### Crystals that contain tungsten and their calculated formation energies

Listed here are 11 crystals that contain tungsten together with their formation energies, which were computed with PBE using Quantum ESPRESSO. The mean atomic mass is fixed by the formula of each crystal and is therefore not a calculated quantity.

```
crystal   structure  mean atomic mass (u)  formation energy (eV/atom)
W3Mo2          C2/m                148.68                      -0.004
NbW2Mo3        Cmm2                124.74                      -0.035
WSBr          F-43m                 98.60                      -0.625
TaWN2          P3m1                 98.20                      -0.385
Hg2WO4       I4/mmm                 92.72                      -1.081
W4Si7Ge          Pm                 83.72                      -0.272
Ni6WMo        P-6m2                 78.99                      -0.047
WO2          P2_1/c                 71.95                      -1.578
WMo7N8         P2/m                 60.47                      -0.393
TiTa2WO8         Pm                 60.13                      -2.493
Sr3FeWO7       I4mm                 51.21                      -2.378
```

In general, a higher formation energy goes along with a higher mean atomic mass in this set. Ni6WMo and WSBr go against this: Ni6WMo has the higher formation energy of the two (-0.047 eV/atom against -0.625 eV/atom), yet its mean atomic mass is lower (78.99 u against 98.60 u). A further exception concerns WMo7N8 and Hg2WO4: WMo7N8 has the higher formation energy of the two, -0.393 eV/atom against -1.081 eV/atom, yet its mean atomic mass is lower than that of Hg2WO4, with 60.47 u compared with 92.72 u.